### Refractive index and band gap for crystals that contain lithium

The table holds calculated refractive index and band gap. It covers 8 crystals that contain lithium. The method is r2SCAN, and the program is the unnamed code. Before these calculations, all structures had been relaxed with PBEsol. Unlike the other columns, the mean atomic mass needs no calculation. It is fixed by the formula. The data do not establish that all of these crystals can be made. A number of them have only been calculated.

```
crystal,structure,long-wavelength refractive index,mean atomic mass (u),band gap (eV)
Na2Li2AgBr2Cl3,Imm2,1.8,43,3.625
Li4AgBr2Cl3,Immm,1.8,40,3.592
Li2CdGeS4,Pmn2_1,2.1,41,2.869
LiAgCl2,Pmmn,1.9,46,2.793
NaLiAg2Cl4,Pmm2,1.9,48,2.643
Li4Cd2GeSnS8,Pm,2.1,44,2.634
Li3SbO4,I4/mmm,1.9,26,2.489
Li2CdSnS4,Pmn2_1,2.2,47,2.481
```

Where the refractive index is higher, the band gap is usually smaller. Li2CdGeS4 and Li3SbO4 are one exception to this. The refractive index of Li2CdGeS4 is higher (2.1 against 1.9). Its band gap is larger (2.869 eV against 2.489 eV).